### The mean nearest-neighbour distance and density of crystals of space group I4/mmm that contain selenium

For 6 crystals of space group I4/mmm that contain selenium, the mean nearest-neighbour distance and density were calculated with rev-vdW-DF2 using Quantum ESPRESSO 7.5, and the results are collected in the following table. The column for the mean atomic mass requires no calculation, as its values are determined by the chemical formula alone.

```
crystal	mean nearest-neighbour distance (Å)	mean atomic mass (u)	density (g/cm³)
Ti2Se2C	2.29	53.1	4.559
GeSe	2.80	75.8	5.684
InSe	2.68	96.9	6.392
SnSe	3.00	98.8	6.037
GePb3Se4	2.96	126.3	7.557
PbSe	3.08	143.1	8.101
```

The two ends of the range in density are marked by PbSe, with 8.101 g/cm³, and by Ti2Se2C, with 4.559 g/cm³. The density and the mean atomic mass broadly rise together. Where the density is higher, the mean atomic mass is usually higher too. A counterexample is provided by InSe, whose density of 6.392 g/cm³ is higher than the 6.037 g/cm³ of SnSe, while its mean atomic mass of 96.9 u is lower than that of SnSe, which is 98.8 u. Although the atoms of SnSe are heavier than those of InSe, SnSe is the less dense of the two. This is because its volume per atom is larger, 27.188 Å³ compared with 25.171 Å³, and density is mean atomic mass divided by volume per atom. The density increases monotonically along GeSe 5.684 g/cm³, SnSe 6.037 g/cm³, PbSe 8.101 g/cm³, in which one element is replaced by the next heavier member of its group.